### Formation energy, mean nearest-neighbour distance and density in crystals of space group P-6m2

The table holds calculated formation energy, mean nearest-neighbour distance and density. It covers 15 crystals of space group P-6m2. The calculations used PET-OMAD-S in UPET. The mean atomic mass is taken directly from the formula.

| crystal | formation energy (eV/atom) | mean nearest-neighbour distance (Å) | density (g/cm³) | mean atomic mass (u) |
|---|---|---|---|---|
| K10BrN3 | 0.1586 | 2.87 | 1.711 | 36.6 |
| K3Br2Cl | -1.8542 | 3.21 | 2.577 | 52.1 |
| Sr2IBrCl2 | -2.0933 | 2.92 | 2.919 | 75.5 |
| Li5Hg | -0.1022 | 2.94 | 3.215 | 39.2 |
| Sc3AlN4 | -1.7429 | 2.09 | 3.651 | 27.2 |
| Sc5GaN6 | -1.6671 | 2.11 | 4.091 | 31.5 |
| Y2GaP3 | -0.9175 | 2.71 | 4.584 | 56.7 |
| Y7GaN8 | -1.5286 | 2.26 | 5.164 | 50.3 |
| BaSrHf2S6 | -1.7795 | 2.68 | 5.424 | 77.4 |
| Cd3AsP | 0.0291 | 2.57 | 5.886 | 88.6 |
| Cu3AsP | 0.2042 | 2.24 | 5.892 | 59.3 |
| Ge2SnC | 0.4465 | 2.15 | 5.974 | 69.0 |
| BaAgAs | -0.7488 | 2.90 | 6.543 | 106.7 |
| BaLu2Zr | 0.2411 | 3.26 | 8.177 | 144.6 |
| La2Ru6SiGe3 | -0.4715 | 2.58 | 9.226 | 94.2 |

In most cases a higher density goes with a higher mean atomic mass. This is a tendency, not a law. Not every pair fits. For Y7GaN8 the density is 5.164 g/cm³ and the mean atomic mass is 50.3 u. For Sr2IBrCl2 they are 2.919 g/cm³ and 75.5 u. The mean atomic mass of Y7GaN8 is lower, although its density is higher. Why is Sr2IBrCl2 less dense than Y7GaN8 despite its heavier atoms? The volume per atom of Sr2IBrCl2 is 42.941 Å³. For Y7GaN8 it is 16.161 Å³. Density equals mean atomic mass divided by volume per atom, and the volume difference outweighs the mass difference. Crystals that contain bromine: 3 entries, mean density 2.402 g/cm³. All others: mean density 5.652 g/cm³. The density is highest for La2Ru6SiGe3, 9.226 g/cm³, and lowest for K10BrN3, 1.711 g/cm³.

Not every crystal here has been made. Calculations of this kind cannot tell which ones can be.